# Calculated elastic constant C11, volume per atom and density for crystals of space group R3m

The table below lists the elastic constant C11, volume per atom and density of 11 crystals of space group R3m, all calculated with PET-OMat-S in UPET.

| crystal | C11 (GPa) | volume per atom (Å³) | density (g/cm³) |
|---|---|---|---|
| TiSn3Te4S4 | 43 | 28.9 | 5.0 |
| In5Sb2As2P | 74 | 31.7 | 5.2 |
| ZnHg3Se3S | 74 | 27.9 | 7.0 |
| Al6InSb7 | 85 | 31.1 | 4.3 |
| Ga2In3As2P3 | 106 | 25.4 | 4.8 |
| Li4CuAgAs2 | 111 | 14.6 | 5.0 |
| Al5As3P2 | 137 | 22.4 | 3.1 |
| TiCoPd3Si10 | 174 | 15.6 | 5.0 |
| AlB3As2P2 | 186 | 14.7 | 3.8 |
| Nb4W3 | 252 | 17.9 | 12.3 |
| CoNi2Pd2 | 302 | 12.8 | 10.1 |

In this set, CoNi2Pd2 has the highest elastic constant C11, 302 GPa, and TiSn3Te4S4 the lowest, 43 GPa. Looking down the columns, crystals with a larger volume per atom usually show a lower elastic constant C11. Nb4W3 and Li4CuAgAs2 go against the trend. The volume per atom is larger for Nb4W3 (17.9 Å³ versus 14.6 Å³), but the elastic constant C11 of Nb4W3 (252 GPa) is higher than that of Li4CuAgAs2 (111 GPa).